Mean nearest-neighbour distance, band gap and surface energy calculated for films that contain aluminium

For 8 films that contain aluminium, the mean nearest-neighbour distance, band gap and surface energy were computed at the HSE06 level with the unnamed plane-wave code. The results are collected in the table.

| crystal | crystal structure | film | mean nearest-neighbour distance (Å) | band gap (eV) | surface energy (J/m²) |
|---|---|---|---|---|---|
| ZnAl4As4Se(11-20) | R3m | 6.0 Å | 2.416 | 1.04 | 0.77 |
| GaAlSb2(110) | I-42d | 13.0 Å | 2.651 | 1.17 | 0.59 |
| GaAlAs2(110) | I-42d | 18.0 Å | 2.447 | 1.55 | 0.76 |
| AlWO4(110) | C2/m | 14.5 Å | 1.867 | 2.00 | 1.50 |
| AlAgHg2S4(100) | I-42m | 8.6 Å | 2.318 | 2.46 | 0.34 |
| AlCuO2(10-10) | P6_3/mmc | 4.9 Å | 1.833 | 2.78 | 0.88 |
| ZnAlNO(100) | Pca2_1 | 8.2 Å | 1.812 | 3.07 | 1.60 |
| SrAlGaS4(101) | P4/nbm | 9.2 Å | 2.311 | 3.58 | 0.68 |

The largest mean nearest-neighbour distance in the table is found for GaAlSb2(110) (2.651 Å), the smallest for ZnAlNO(100) (1.812 Å). Crystals with a larger mean nearest-neighbour distance tend to have a smaller band gap. This tendency is not followed by SrAlGaS4(101) and AlCuO2(10-10). Although SrAlGaS4(101) has the larger mean nearest-neighbour distance (2.311 Å against 1.833 Å), its band gap is larger (3.58 eV against 2.78 eV). Although AlAgHg2S4(100) and SrAlGaS4(101) have almost equal mean nearest-neighbour distances, 2.318 Å and 2.311 Å, their band gaps are clearly different, at 2.46 eV and 3.58 eV.